## A computational survey of volume per atom, elastic constant C13 and elastic constant C12 in crystals that contain carbon

Calculated values of the volume per atom, elastic constant C13 and elastic constant C12 are presented for 7 crystals that contain carbon. The calculations were carried out with tblite 0.8.0 at the GFN1-xTB level.

| crystal | structure | volume per atom (Å³) | C13 (GPa) | C12 (GPa) |
|---|---|---|---|---|
| Ti3CN2 | P-3m1 | 9.4 | 166 | 169 |
| HfTi3CN3 | P4mm | 9.7 | 130 | 151 |
| Si5CN8 | R-3m | 8.5 | 123 | 249 |
| Si5SnC6 | R3 | 11.6 | 80 | 121 |
| Si3Ge3SnC | R3m | 20.3 | 73 | 62 |
| Ge3C | R3m | 18.6 | 60 | 87 |
| LiCdC12 | P6/mmm | 11.9 | 2 | 189 |

The elastic constant C12 is highest for Si5CN8, at 249 GPa, and lowest for Si3Ge3SnC, at 62 GPa. The volume per atom and the elastic constant C12 broadly move in opposite directions: where the former is larger, the latter is usually lower. One exception is LiCdC12 relative to HfTi3CN3. The volume per atom is 11.9 Å³ for LiCdC12 and 9.7 Å³ for HfTi3CN3, but the elastic constant C12 of LiCdC12, 189 GPa, is higher than the 151 GPa of HfTi3CN3. Among the 3 crystals that contain nitrogen, the mean elastic constant C12 is 190 GPa. The remaining crystals have a mean of 115 GPa.